Band gap and surface energy of selected films with (010) faces that contain phosphorus

For 12 films with (010) faces that contain phosphorus we give the band gap and surface energy. All values were computed with PBEsol using Quantum ESPRESSO 7.5.

<table>
<tr><th>crystal</th><th>crystal structure</th><th>film</th><th>band gap (eV)</th><th>surface energy (J/m²)</th></tr>
<tr><td>AlIn2SbP2(010)</td><td>Imm2</td><td>8.5 Å</td><td>0.55</td><td>0.65</td></tr>
<tr><td>AlIn2Sb2P(010)</td><td>Cm</td><td>6.6 Å</td><td>0.28</td><td>0.58</td></tr>
<tr><td>TaNbAsP(010)</td><td>Imm2</td><td>5.1 Å</td><td>0.00</td><td>2.83</td></tr>
<tr><td>Al3Ga2P4N(010)</td><td>Cm</td><td>3.7 Å</td><td>2.28</td><td>0.73</td></tr>
<tr><td>TaNbP2(010)</td><td>Cm</td><td>5.0 Å</td><td>0.00</td><td>3.03</td></tr>
<tr><td>MoP2(010)</td><td>Cmc2_1</td><td>5.6 Å</td><td>0.00</td><td>1.58</td></tr>
<tr><td>Al6SbAs3P2(010)</td><td>Cm</td><td>6.0 Å</td><td>0.00</td><td>0.93</td></tr>
<tr><td>AlGaIn3P5(010)</td><td>Imm2</td><td>8.1 Å</td><td>1.10</td><td>0.76</td></tr>
<tr><td>CoWP(010)</td><td>Pnma</td><td>5.6 Å</td><td>0.00</td><td>2.86</td></tr>
<tr><td>Al2B3P5(010)</td><td>Cm</td><td>6.8 Å</td><td>0.70</td><td>1.14</td></tr>
<tr><td>AlGa2In2P5(010)</td><td>Imm2</td><td>6.0 Å</td><td>0.18</td><td>0.87</td></tr>
<tr><td>Ga2In2As3P(010)</td><td>Cm</td><td>6.2 Å</td><td>0.32</td><td>0.62</td></tr>
</table>

The highest surface energy belongs to TaNbP2(010) (3.03 J/m²) and the lowest to AlIn2Sb2P(010) (0.58 J/m²). Crystals with a higher surface energy mostly have a smaller band gap. AlGaIn3P5(010) and AlIn2Sb2P(010) go against this: AlGaIn3P5(010) has the higher surface energy (0.76 J/m² against 0.58 J/m²), yet its band gap is larger (1.10 eV against 0.28 eV). Likewise, Al3Ga2P4N(010) and Ga2In2As3P(010) do not follow the pattern. Al3Ga2P4N(010) has the higher surface energy, 0.73 J/m² against 0.62 J/m². Its band gap, however, is larger than the one obtained for Ga2In2As3P(010): 2.28 eV compared with 0.32 eV. Averaged over the 7 crystals that contain aluminium, the surface energy is 0.81 J/m², against 2.18 J/m² for the rest.